Calculations with MACE-MPA-0 in MACE 0.3.16 yield the density, maximum zone-centre phonon frequency without LO shift and minimum optical phonon frequency of the 12 crystals that contain hafnium in the table. The mean atomic mass comes from the formula, not from the calculations.

```
crystal            density (g/cm³)  max. phonon at Γ, no LO shift (cm⁻¹)  mean atomic mass (u)  min. optical phonon at Γ (cm⁻¹)
Zr4HfTiN6 (Pm)               7.971                                510.78                 56.27                            100.4
HfAu2 (I4/mmm)              16.962                                148.62                190.81                             96.2
HfNb2O6 (P-3m1)              7.893                                536.12                 51.14                             78.6
HfP (P6_3/mmc)               9.729                                352.58                104.73                             72.7
ZrHf4PC4 (R3m)              10.809                                651.94                 88.42                             70.8
Hf2TiRuO8 (C222)             6.634                                740.71                 52.83                             61.8
Hf3TiN2 (Amm2)              11.454                                521.60                101.89                             39.5
Hf3V2 (P3m1)                11.096                                264.22                127.47                            -26.9
HfSi2GeSe8 (P3m1)            2.500                                431.45                 78.25                            -64.7
HfPtSiP (P4/nmm)            11.110                                246.07                108.16                            -85.6
HfTi3O8 (Immm)               5.570                                765.60                 37.51                           -127.7
Ba2HfTiO6 (Pmm2)             6.988                                704.83                 59.70                           -234.4
```

Crystals with a higher maximum zone-centre phonon frequency without LO shift tend to have a lower mean atomic mass. The tendency does not hold for ZrHf4PC4 and Zr4HfTiN6: the maximum zone-centre phonon frequency without LO shift of ZrHf4PC4 is higher (651.94 cm⁻¹ against 510.78 cm⁻¹), but its mean atomic mass, 88.42 u, is higher than that of Zr4HfTiN6, 56.27 u. A mean maximum zone-centre phonon frequency without LO shift of 686.82 cm⁻¹ holds for the 4 crystals that contain oxygen, and one of 390.91 cm⁻¹ for the others. At the extremes of maximum zone-centre phonon frequency without LO shift stand HfTi3O8 with 765.60 cm⁻¹ and HfAu2 with 148.62 cm⁻¹.

The table reports imaginary frequencies with a negative sign. Any such mode means that the structure, as given, is not stable.